For 11 crystals that contain barium, the effective hole mass and effective electron mass were calculated with r2SCAN in VASP, and the results are collected in the table. Before these calculations, the structures were relaxed with a different method, PBEsol. Mean atomic masses are given for reference. They follow from the chemical formulas and are not results of the calculations.

\begin{tabular}{lrrr}
\hline
crystal & hole mass (mₑ) & mean atomic mass (u) & electron mass (mₑ) \\
\hline
BaTi2SnO6 (Amm2) & 2.156 & 45 & 0.900 \\
Ba2Sr2Mg2P3Cl3 (Cm) & 0.748 & 58 & 0.300 \\
Ba2YInSe5 (Cmc2\_1) & 0.528 & 97 & 0.243 \\
BaHfS3 (cubic perovskite) & 0.589 & 82 & 0.249 \\
Ba2TiPbO6 (Fm-3m) & 1.175 & 63 & 0.360 \\
Ba2BiSbCl2O4 (Amm2) & 3.087 & 74 & 0.788 \\
Ba3ZrTi2O9 (P-3m1) & 1.218 & 50 & 0.657 \\
Ba3Hf2TiO9 (P-3m1) & 1.181 & 64 & 0.738 \\
BaTe (rock salt) & 0.385 & 132 & 0.352 \\
Ba3SrMg2P3Cl3 (Cm) & 0.839 & 62 & 0.308 \\
BaHfAl2O6 (R32) & 1.080 & 47 & 0.592 \\
\hline
\end{tabular}

The effective electron mass ranges from 0.243 mₑ for Ba2YInSe5 to 0.900 mₑ for BaTi2SnO6. The effective electron mass generally follows the effective hole mass. A larger effective hole mass usually comes with a larger effective electron mass, though not in every case. One counterexample is Ba2Sr2Mg2P3Cl3, whose effective hole mass of 0.748 mₑ is larger than that of BaTe (0.385 mₑ), although its effective electron mass, 0.300 mₑ, is smaller than the 0.352 mₑ of BaTe. Grouping the table shows a mean effective electron mass of 0.672 mₑ among the 6 crystals that contain oxygen and of 0.290 mₑ among the remainder.